### Computed formation energy, lattice parameter c and volume per atom for crystals with the wurtzite structure

We calculate the formation energy, lattice parameter c and volume per atom of 17 crystals with the wurtzite structure with PET-OMAD-S+D3(BJ), using UPET 0.3.1, and collect the values in the table below.

```
crystal  formation energy (eV/atom)  c (Å)  volume per atom (Å³)
LiCl                        -1.9333   6.05                19.154
LiBr                        -1.7399   6.49                23.176
AlN                         -1.5547   4.95                10.278
BN                          -1.4350   4.19                 5.811
MgSe                        -1.1784   6.70                25.292
BeS                         -1.1781   5.58                13.803
ZnS                         -0.8713   6.15                18.685
GaN                         -0.6826   5.16                11.186
CdS                         -0.6647   6.66                24.041
ZnSe                        -0.5993   6.47                21.673
AlP                         -0.5072   6.29                19.965
ZnTe                        -0.3102   6.97                26.972
SiC                         -0.3087   5.02                10.174
InP                         -0.1490   6.75                24.684
InAs                        -0.1231   6.99                27.369
InN                         -0.0704   5.68                15.228
InSb                         0.0149   7.49                33.343
```

The volume per atom ranges from 5.811 Å³ for BN to 33.343 Å³ for InSb. In general, the lattice parameter c rises with the volume per atom, although not in every case.

LiCl departs from this tendency: its volume per atom is larger than that of ZnS (19.154 Å³ against 18.685 Å³), yet its lattice parameter c is smaller (6.05 Å against 6.15 Å). For the 4 crystals that contain nitrogen, the mean volume per atom comes to 10.626 Å³. The remaining crystals average 22.179 Å³.